**Calculated surface energy, minimum direct gap and ionisation energy of films that contain barium**

Here 17 films that contain barium are compared by their surface energy, minimum direct gap and ionisation energy, each value calculated with PBEsol as implemented in GPAW.

```
crystal           crystal structure    film  surface energy (J/m²)  minimum direct gap (eV)  ionisation energy (eV)
Ba2LaSbO6(010)                 C2/m  12.1 Å                  1.234                    2.193                    4.93
BaSrHfTiO6(100)                 I-4   5.7 Å                  1.019                    3.640                    4.90
BaMgC2O6(11-20)                R-3m   7.5 Å                  0.845                    3.821                    6.46
Ba2PCl(11-20)                  R-3m   6.9 Å                  0.675                    0.584                    2.91
BaCdAsF(100)                 P4/nmm   8.8 Å                  0.664                    0.964                    3.56
BaNa2S2(11-20)                P-3m1   6.8 Å                  0.571                    2.139                    4.23
BaHfAg2O4(010)                 C2/m   8.5 Å                  0.530                    1.865                    4.47
BaZnSO(100)                    Cmcm   3.9 Å                  0.529                    2.632                    4.84
Ba2Li2CS(11-20)               P-6m2   8.3 Å                  0.499                    0.199                    2.31
BaSrZnAs2(11-20)               P3m1   6.6 Å                  0.465                    0.944                    3.81
BaS2(001)                      Cmcm   9.0 Å                  0.384                    1.380                    3.63
BaSeS3(100)                  P2_1/m  16.3 Å                  0.318                    1.065                    4.78
BaAg2SnSe4(010)                I222   3.7 Å                  0.251                    1.870                    5.68
BaSnS2(010)                  P2_1/c   6.0 Å                  0.230                    1.967                    3.95
CsBaI3(010)                    Pnma   7.9 Å                  0.217                    3.547                    5.49
BaP2C(10-10)                   R-3m   7.5 Å                  0.132                    1.034                    4.46
BaTiSe3(11-20)                 P3m1   4.5 Å                  0.095                    1.698                    5.04
```

As a rule, though not without exceptions, a higher ionisation energy goes together with a larger minimum direct gap in this table. Compare BaSeS3(100) with BaSnS2(010). With 4.78 eV against 3.95 eV, BaSeS3(100) has the higher ionisation energy, and still its minimum direct gap is smaller: 1.065 eV against 1.967 eV.

BaAg2SnSe4(010) and BaSrHfTiO6(100) do not follow the tendency either. Here BaAg2SnSe4(010) has the higher ionisation energy, at 5.68 eV against 4.90 eV for BaSrHfTiO6(100), while its minimum direct gap is smaller, with 1.870 eV against 3.640 eV. Similar ionisation energy does not guarantee similar minimum direct gap, as BaZnSO(100) (4.84 eV, 2.632 eV) and BaSeS3(100) (4.78 eV, 1.065 eV) show. The minimum direct gap ranges from 0.199 eV for Ba2Li2CS(11-20) up to 3.821 eV for BaMgC2O6(11-20). Splitting the table helps. For the 5 crystals that contain oxygen, the mean minimum direct gap is 2.830 eV, and for the remaining ones it is 1.449 eV.